Calculated Young's modulus, elastic constant C44, elastic constant C12 and Poisson's ratio for crystals that contain sulfur

We calculated the Young's modulus, elastic constant C44, elastic constant C12 and Poisson's ratio of 16 crystals that contain sulfur with PET-OMat-S, using UPET 0.3.1. The results are listed below.

| crystal | structure | Young's modulus (GPa) | C44 (GPa) | C12 (GPa) | Poisson's ratio |
|---|---|---|---|---|---|
| ZnBe3Se2S2 | R3m | 119.78 | 45.14 | 41.30 | 0.2315 |
| Zn4CdSe3S2 | I-4m2 | 67.34 | 34.31 | 26.79 | 0.3051 |
| InTlCu2S4 | I-4 | 62.31 | 34.58 | 49.72 | 0.3245 |
| In2S3 | R-3c | 59.50 | 16.40 | 63.30 | 0.3582 |
| Zn3Cd3TeS5 | P3m1 | 49.82 | 14.67 | 40.95 | 0.3448 |
| ZnIn3Se3S | Pm-3m | 56.86 | 21.68 | 35.48 | 0.3103 |
| AlAgS2 | P3m1 | 31.48 | 15.92 | 76.44 | 0.4309 |
| Cd4SeS3 | P-43m | 46.67 | 24.95 | 43.72 | 0.3458 |
| Mg4Cu4Se3S5 | R3m | 23.93 | 2.83 | 51.27 | 0.4321 |
| Mg3Zn3SeS5 | P3m1 | 62.22 | 19.21 | 45.24 | 0.3238 |
| CsLaSn2S6 | P4/mmm | 60.58 | 19.06 | 51.18 | 0.3125 |
| Mg4CdSe3S2 | I-4m2 | 45.25 | 23.95 | 28.55 | 0.3433 |
| In2NiS4 | spinel | 50.70 | 15.22 | 52.45 | 0.3771 |
| Hg6Se5S | P3m1 | 39.82 | 13.15 | 34.24 | 0.3401 |
| Zn4CdSe3S2 | R3m | 66.76 | 22.21 | 38.43 | 0.3039 |
| Zn3SeS2 | P3m1 | 81.18 | 27.06 | 42.36 | 0.2881 |

Crystals with a higher Poisson's ratio mostly have a lower Young's modulus. In2S3 and Hg6Se5S go against this tendency. In2S3 has the higher Poisson's ratio (0.3582 against 0.3401), yet its Young's modulus is higher: 59.50 GPa against 39.82 GPa. Likewise, the Young's modulus of InTlCu2S4 is higher than that of ZnIn3Se3S (62.31 GPa against 56.86 GPa), even though InTlCu2S4 has the higher Poisson's ratio, 0.3245 against 0.3103. ZnBe3Se2S2 has the highest Young's modulus in the table, 119.78 GPa, and Mg4Cu4Se3S5 has the lowest Young's modulus, 23.93 GPa. The mean Young's modulus is 71.99 GPa among the 7 crystals that contain zinc and 46.69 GPa among the rest.